Computed values for films that contain tin: density of states near the Fermi level, surface energy and work function

The table below lists the calculated density of states near the Fermi level, surface energy and work function of 10 films that contain tin, obtained with PBE in Quantum ESPRESSO.

| crystal | crystal structure | film | DOS within 0.2 eV of the Fermi level (states/eV per atom) | surface energy (J/m²) | work function (eV) |
|---|---|---|---|---|---|
| Ni2CuSn(001) | Cmcm | 4.3 Å | 0.631 | 1.10 | 4.5 |
| AuPdSn2(10-10) | P-3m1 | 7.3 Å | 0.467 | 0.70 | 4.1 |
| ZnNiSn2(10-10) | P-3m1 | 3.7 Å | 0.738 | 0.68 | 4.3 |
| CuSnP2(110) | I-42d | 3.9 Å | 0.616 | 0.63 | 5.2 |
| MnGeSn(100) | P4/nmm | 6.5 Å | 0.662 | 0.63 | 4.4 |
| ZnCuSn(110) | Fmmm | 4.5 Å | 0.566 | 0.58 | 4.5 |
| AuSn2(100) | Pbca | 10.6 Å | 0.450 | 0.46 | 4.2 |
| CuAgSn(001) | I4/mmm | 19.2 Å | 0.328 | 0.43 | 4.3 |
| CuSn4(110) | Ccce | 11.4 Å | 0.465 | 0.43 | 4.1 |
| AuPdSn8(010) | C222 | 11.7 Å | 0.454 | 0.33 | 4.0 |

At one end of the range sits ZnNiSn2(10-10), with a density of states near the Fermi level of 0.738 states/eV per atom. At the other end is CuAgSn(001), with 0.328 states/eV per atom. There is a general trend for the density of states near the Fermi level to be higher where the surface energy is higher. Still, there are departures from the trend, such as AuPdSn2(10-10) and MnGeSn(100). Here AuPdSn2(10-10) has the higher surface energy, at 0.70 J/m² against 0.63 J/m², while its density of states near the Fermi level is lower, at 0.467 states/eV per atom against 0.662 states/eV per atom. We see a further exception when comparing Ni2CuSn(001) with ZnNiSn2(10-10). The surface energy is higher for Ni2CuSn(001) than for ZnNiSn2(10-10) (1.10 J/m² and 0.68 J/m²), whereas the density of states near the Fermi level of Ni2CuSn(001), 0.631 states/eV per atom, is lower than the 0.738 states/eV per atom of ZnNiSn2(10-10). The mean density of states near the Fermi level is 0.457 states/eV per atom among the 3 crystals that contain gold and 0.572 states/eV per atom among the rest.